**Crystals that contain oxygen compared by minimum direct gap and density**

Calculated values only: minimum direct gap and density of 8 crystals that contain oxygen, obtained with VASP at the r2SCAN level.

| crystal | minimum direct gap (eV) | density (g/cm³) |
|---|---|---|
| SnSiO4 (P312) | 2.7 | 3.03 |
| MgSn2O5 (Cmcm) | 2.7 | 5.45 |
| VAgO3 (Fd-3m) | 1.3 | 5.71 |
| Sc2TaNbO8 (I-4) | 4.2 | 6.21 |
| Sr2ZrHfO6 (P4mm) | 4.2 | 6.38 |
| Ce2ZrO6 (P-3m1) | 2.1 | 6.86 |
| Hf2SiSnO8 (Imm2) | 3.3 | 7.87 |
| RuWO4 (I4_1md) | 0.6 | 8.78 |

At 8.78 g/cm³, the density of RuWO4 is the highest in the set, while SnSiO4 sits at the bottom with 3.03 g/cm³. No clear relation between density and minimum direct gap shows up in this table. Some of these crystals exist only on paper. Calculations like these cannot say which ones can be made.